For 7 point defects in crystals that contain sulfur, the table gives the gap between filled and empty levels and maximum atomic spin moment as calculated with r2SCAN0 in VASP. The structures come from an earlier relaxation with r2SCAN.

```
crystal  crystal structure                      defect  gap between filled and empty levels (eV)  max. spin moment of an atom (μB)
CdS               wurtzite  Fe-doped, cell of 36 atoms                                       3.0                             3.609
KYS2                  R-3m                    7.14% As                                       2.0                             0.355
MgCdS2                P3m1   P-doped, cell of 36 atoms                                       1.7                             0.284
Ga2S3                 P6_1  Pb-doped, cell of 30 atoms                                       1.7                             0.246
ZnIn2S4                I-4                      10% Sn                                       1.5                             0.159
ZnS                 P6_3mc                    6.25% Sb                                       0.0                             0.316
SiS2                 I-42d  Au-doped, cell of 24 atoms                                       0.0                             0.129
```

- The gap between filled and empty levels and the maximum atomic spin moment mostly go up together in this table.
- The tendency fails for Pb-doped Ga2S3 against ZnS with 6.25% Sb: the gap between filled and empty levels of Pb-doped Ga2S3 is larger (1.7 eV versus 0.0 eV), and still its maximum atomic spin moment is smaller (0.246 μB versus 0.316 μB).
- Fe-doped CdS has the largest maximum atomic spin moment in the table, 3.609 μB, and Au-doped SiS2 has the smallest maximum atomic spin moment, 0.129 μB.